For this entry we calculated the maximum gap near the Fermi level, substitution energy, distance to the site's neighbours and change in volume per atom of 14 zinc-doped crystals, using r2SCAN as implemented in VASP.

| crystal | crystal structure | defect | max. gap near the Fermi level (eV) | substitution energy (eV) | mean distance to neighbours (Å) | change in volume (%) |
|---|---|---|---|---|---|---|
| K2NaAlF6 | Fm-3m | Zn-doped, cell of 40 atoms | 5.584 | 4.823 | 2.271 | 2.249 |
| InF3 | R-3c | Zn-doped, cell of 32 atoms | 4.402 | 4.231 | 1.962 | −3.179 |
| Li2TaNbO6 | R3 | Zn-doped, cell of 40 atoms | 3.638 | 3.162 | 2.155 | 1.030 |
| KNa2BN2 | I4/mmm | Zn-doped, cell of 30 atoms | 2.192 | 2.065 | 2.105 | 0.313 |
| Al6As5P | Pm | Zn-doped, cell of 24 atoms | 1.610 | 1.511 | 2.431 | −0.130 |
| CuCSN | P6_3mc | Zn-doped, cell of 32 atoms | 1.447 | 1.535 | 1.989 | 1.085 |
| ScAlInN3 | P3m1 | Zn-doped, cell of 36 atoms | 1.394 | 1.177 | 2.008 | −1.602 |
| CdS | rock salt | Zn-doped, cell of 32 atoms | 0.717 | 0.257 | 2.667 | −0.570 |
| AlIn5As4P2 | Pmm2 | Zn-doped, cell of 24 atoms | 0.670 | 0.733 | 2.446 | −2.091 |
| CdHgS2 | P-4m2 | Zn-doped, cell of 32 atoms | 0.642 | −0.288 | 2.356 | −1.716 |
| Al3BAs2P2 | P3m1 | Zn-doped, cell of 32 atoms | 0.631 | −0.892 | 2.296 | 2.463 |
| Ga2InAs2P | P3m1 | Zn-doped, cell of 24 atoms | 0.574 | 0.199 | 2.404 | −2.603 |
| AlInSbAs | R3m | Zn-doped, cell of 28 atoms | 0.312 | 0.920 | 2.580 | −0.366 |
| HgCdTe2 | P3m1 | Zn-doped, cell of 36 atoms | 0.278 | −0.689 | 2.680 | −1.229 |

On the whole, the substitution energy goes up as the maximum gap near the Fermi level goes up. Expect some exceptions. Take Zn-doped CdHgS2 (maximum gap near the Fermi level 0.642 eV, substitution energy −0.288 eV) and Zn-doped AlInSbAs (maximum gap near the Fermi level 0.312 eV, substitution energy 0.920 eV). The first has the larger maximum gap near the Fermi level, but its substitution energy is lower, which goes against the trend. Of all the entries, Zn-doped K2NaAlF6 has the highest substitution energy, at 4.823 eV, and Zn-doped Al3BAs2P2 has the lowest, at −0.892 eV. Keep in mind that the defects are neutral and that their energies assume atoms are exchanged with the pure elements.